## Formation energy, effective hole mass and effective electron mass of crystals that contain aluminium

For each of 8 crystals that contain aluminium, we calculated the formation energy, effective hole mass and effective electron mass with PBEsol, using Quantum ESPRESSO 7.5.

```
crystal,structure,formation energy (eV/atom),hole mass (mₑ),electron mass (mₑ)
YAlGaN3,P1,-1.2164,1.2,0.628
Al2GaBN4,I-42m,-1.0962,0.6,0.385
Al3In2AsP4,R3m,-0.3891,0.2,0.348
Al3InO6,Cm,-2.6512,2.8,0.340
Al3Ga2BN6,Cm,-1.0346,0.7,0.319
Al4AsP3,I-42m,-0.5408,0.3,0.302
Zn2Al2O5,P6_3/mmc,-2.2948,1.1,0.300
AlGaIn3P5,R3m,-0.2940,0.2,0.100
```

On the whole, the higher the formation energy, the smaller the effective hole mass. YAlGaN3 goes against the trend when set beside Zn2Al2O5. Its formation energy is higher, −1.2164 eV/atom against −2.2948 eV/atom, while its effective hole mass is larger, 1.2 mₑ against 1.1 mₑ.

Some of the crystals considered here exist only on paper, and calculations like these do not show which of them can be made.